Here are 13 films that contain selenium with their minimum direct gap, mean nearest-neighbour distance and electron affinity. The values come from r2SCAN calculations run in VASP.

```
crystal	crystal structure	film	minimum direct gap (eV)	mean nearest-neighbour distance (Å)	electron affinity (eV)
LaSeF(11-20)	P6_3/mmc	8.4 Å	2.475	2.573	2.7
Zn2BeSeS2(010)	Imm2	16.7 Å	3.183	2.195	2.9
Mg3Se2S(11-20)	P3m1	4.1 Å	3.417	2.418	3.0
CuBiSeO(100)	P4/nmm	3.9 Å	0.714	2.224	3.3
Zn3Te2Se(11-20)	P3m1	8.5 Å	2.215	2.505	3.4
Cd3TeSe2(110)	Cmc2_1	4.3 Å	2.563	2.618	3.5
Be4CdSe2S3(11-20)	R3m	5.4 Å	2.933	2.117	3.5
Pb3TeSe2(001)	Immm	13.2 Å	1.251	2.941	3.6
Mg5Te3Se2(100)	C2/m	18.3 Å	1.682	2.738	3.7
Cd5Se2S3(100)	I-4m2	4.2 Å	2.281	2.502	3.7
CdSe(10-10)	wurtzite	7.6 Å	1.731	2.586	4.2
Cd2SeS(11-20)	R-3m	7.8 Å	0.541	2.589	4.8
HgSe(110)	zinc blende	10.9 Å	0.530	2.632	5.0
```

On the whole, minimum direct gap goes down as electron affinity goes up: where the electron affinity is larger, the minimum direct gap tends to be smaller. Cd5Se2S3(100) and CuBiSeO(100) go against this. Cd5Se2S3(100) has the larger electron affinity of the two (3.7 eV against 3.3 eV), yet its minimum direct gap is larger: 2.281 eV against 0.714 eV. The electron affinity runs from 2.7 eV for LaSeF(11-20) up to 5.0 eV for HgSe(110).